Here we compare 15 crystals that contain tellurium by their Young's modulus, Poisson's ratio and Debye temperature. The values are not measured but calculated, with MACE-MPA-0 in MACE.

```
crystal        structure  Young's modulus (GPa)  Poisson's ratio  elastic Debye temperature (K)
Bi4TeSO4            Cmmm                     57           0.3909                          188.6
In2Ag2Te3Se         Fmm2                     31           0.3605                          147.7
Mg8Hg4TeSe4S7       P3m1                     39           0.3601                          204.2
Cd2TeS               R3m                     37           0.3467                          173.9
TaReTe2S2           Imm2                     65           0.3339                          201.8
AlCuTe2              R3m                     47           0.3316                          205.1
Mg2Zn2Te3Se          R3m                     44           0.3228                          208.2
AgTe3              Im-3m                     51           0.3192                          180.3
Ba2HfTe4          I4/mmm                     46           0.3062                          169.6
SnPbTeS               Pm                     29           0.2984                          140.2
AsTe           rock salt                     68           0.2912                          226.8
In2CdTe2Se2         Ama2                     32           0.2868                          156.4
Mg6TeSeO12           R-3                    180           0.2709                          619.5
Ge4Te2SeS           P2/m                     82           0.2570                          275.0
Na8TeSeO10            P1                     85           0.2267                          437.7
```

The Young's modulus ranges from 29 GPa for SnPbTeS to 180 GPa for Mg6TeSeO12. By and large, Young's modulus and Debye temperature rise together in this table, with a higher Young's modulus usually meaning a higher Debye temperature. Not every pair fits, however. For Bi4TeSO4 and Mg2Zn2Te3Se the Young's modulus is 57 GPa and 44 GPa, and the Debye temperature is 188.6 K and 208.2 K, so the higher Young's modulus here goes with the lower Debye temperature. Dividing the table into the 3 crystals that contain oxygen and those that do not gives mean Young's modulus values of 107 GPa and 48 GPa respectively.